**Calculated maximum zone-centre phonon frequency without LO shift, elastic constant C44 and elastic constant C33 of crystals of two elements**

This table presents the maximum zone-centre phonon frequency without LO shift, elastic constant C44 and elastic constant C33 of 13 crystals of two elements. The values were computed with PET-OMat-S using UPET 0.3.1.

| crystal | structure | max. phonon at Γ, no LO shift (cm⁻¹) | C44 (GPa) | C33 (GPa) |
|---|---|---|---|---|
| RuW | P4/mmm | 198.68 | 155 | 423 |
| Re5Mo3 | P4/mmm | 168.13 | 112 | 404 |
| Pt5Ir4 | I4/mmm | 164.51 | 122 | 374 |
| MnFe3 | R-3m | 322.75 | 73 | 309 |
| Ti3N | P6_322 | 580.27 | 82 | 288 |
| Ta3Al5 | P4/mmm | 322.89 | 85 | 207 |
| Fe2Pd3 | I4/mmm | 202.34 | 75 | 182 |
| Ge3C | P-6m2 | 726.71 | 39 | 180 |
| Sc4C3 | R-3m | 585.20 | 54 | 174 |
| Al7Pt | R-3m | 347.06 | 26 | 137 |
| Au3Sn | I4/mmm | 110.29 | 7 | 121 |
| La4Se3 | R-3m | 177.48 | 26 | 72 |
| BaMg4 | I4/mmm | 208.71 | 16 | 41 |

As a rule, those crystals whose elastic constant C33 is higher also have an elastic constant C44 that is higher. Not every crystal fits. MnFe3 has a higher elastic constant C33 than Ta3Al5 (309 GPa against 207 GPa), but a lower elastic constant C44 (73 GPa against 85 GPa). The elastic constant C44 ranges from 7 GPa for Au3Sn to 155 GPa for RuW.